The table lists the minimum optical phonon frequency, density and maximum zone-centre phonon frequency without LO shift of 8 crystals that contain lead, calculated with MACE-MPA-0 in MACE.

```
crystal,structure,min. optical phonon at Γ (cm⁻¹),density (g/cm³),"max. phonon at Γ, no LO shift (cm⁻¹)"
HgPb3Se4,R-3m,25,8.28,155.0
SnPb2Se3,P-3m1,38,7.26,161.6
BaHf2PbO6,Amm2,-28,8.98,715.1
SrIrPb2O6,Fm-3m,-194,8.29,754.0
MgIrPb2O6,Fm-3m,-162,9.40,699.1
Sr2SnPbO6,C2/m,67,6.79,650.0
Pb2TeSe,P4/mmm,-52,7.81,73.1
YTaPb2O6,Pmm2,-77,8.00,769.7
```

The density ranges from 6.79 g/cm³ for Sr2SnPbO6 to 9.40 g/cm³ for MgIrPb2O6. In general, the minimum optical phonon frequency falls as the density rises, although not in every case. The tendency does not hold between HgPb3Se4 and Pb2TeSe: the density is 8.28 g/cm³ for HgPb3Se4 and 7.81 g/cm³ for Pb2TeSe, but the minimum optical phonon frequency is 25 cm⁻¹ for HgPb3Se4 and -52 cm⁻¹ for Pb2TeSe, so HgPb3Se4 has the higher minimum optical phonon frequency. Another exception involves BaHf2PbO6 and YTaPb2O6. The density of BaHf2PbO6 is higher than that of YTaPb2O6, at 8.98 g/cm³ versus 8.00 g/cm³, but its minimum optical phonon frequency of -28 cm⁻¹ is higher than the -77 cm⁻¹ of YTaPb2O6.

Where the table shows a negative phonon frequency, the calculation has produced an imaginary frequency. This tells us that the structure is unstable in its present form. Calculations of this kind do not show whether all of these crystals can be made, and some of them exist only on paper.